### Summary of minimum direct gaps across crystals of space group Cm that contain phosphorus

The table lists minimum direct gaps for 10 crystals of space group Cm that contain phosphorus, calculated with PBE in Quantum ESPRESSO 7.5. Only the mean atomic mass is not computed here. It is derived from the formula.

```
crystal,minimum direct gap (eV),mean atomic mass (u)
Ga2AsP,0.81,61.34
Al6AsP5,0.74,32.64
Ga2InP3,0.77,57.86
In6AsP5,0.25,76.56
Ga6AsP5,1.03,54.01
AlGa6As5P2,0.70,62.99
Ga3InAsP3,0.74,61.48
GaInAsP,0.17,72.61
Al2B2PN3,1.69,18.57
Al3GaAs3P,1.39,50.80
```

Where the mean atomic mass is higher, the minimum direct gap is smaller in most cases. Ga2AsP and Al6AsP5 run against this: Ga2AsP has the higher mean atomic mass (61.34 u against 32.64 u), yet its minimum direct gap is larger, 0.81 eV against 0.74 eV. Al2B2PN3 has the largest minimum direct gap (1.69 eV), GaInAsP the smallest (0.17 eV).